This page gives calculated outward shift of the neighbours, gap between filled and empty levels and maximum shift of a host atom for 6 point defects in crystals that contain tungsten. The calculations were done in tblite at the GFN1-xTB level.

```
crystal    crystal structure                                            defect  mean outward shift of neighbours (Å)  gap between filled and empty levels (eV)  max. shift of a host atom (Å)
WSeS                     R3m                S-on-Se antisite, cell of 36 atoms                                −0.006                                       1.5                            0.0
W2Se3S                  P3m1  S-on-Se antisite (site 3 of 3), cell of 24 atoms                                −0.017                                       1.4                            0.0
W2Mo2SeS7                 Pm  W-on-Mo antisite (next to 6 S), cell of 24 atoms                                −0.028                                       1.4                            0.0
W3MoSe6S2               P3m1  Mo-on-W antisite (site 3 of 3), cell of 36 atoms                                 0.027                                       0.7                            0.0
W3MoSe3S5                 Cm         S vacancy (site 5 of 5), cell of 23 atoms                                −0.076                                       0.3                            0.1
WMoSe4                 P-6m2                      Mo vacancy, cell of 23 atoms                                −0.228                                       0.0                            0.4
```

The largest gap between filled and empty levels in the table belongs to the S-on-Se antisite in WSeS (1.5 eV), the smallest gap between filled and empty levels to the Mo vacancy in WMoSe4 (0.0 eV). On the whole, the maximum shift of a host atom and the gap between filled and empty levels move in opposite directions: a larger maximum shift of a host atom tends to come with a smaller gap between filled and empty levels.